We calculated band gaps for 12 crystals of space group I4/mmm that contain nitrogen. The runs used LDA in CP2K. Results are in the table. The input structures had already been relaxed using PBEsol. Mean atomic mass comes from the chemical formula, not from the calculations.

\begin{tabular}{lrr}
\hline
crystal & band gap (eV) & mean atomic mass (u) \\
\hline
Al3InN4 & 2.01 & 31.47 \\
Y3InN4 & 0.75 & 54.70 \\
Sc3InN4 & 0.47 & 38.21 \\
YSc2GaN4 & 0.40 & 38.07 \\
Sc3In2N5 & 0.30 & 43.45 \\
Sc2GaN3 & 0.30 & 33.61 \\
Sc3Ga2N5 & 0.29 & 34.43 \\
Sc3AlN4 & 0.22 & 27.23 \\
MnN & 0.00 & 34.47 \\
CrN & 0.00 & 33.00 \\
ZrTi2N3 & 0.00 & 38.16 \\
YSc2N3 & 0.00 & 36.81 \\
\hline
\end{tabular}

Mean band gap: 0.88 eV for the 4 crystals that contain indium, 0.15 eV for the rest. There is no clear trend between the band gap and the mean atomic mass here.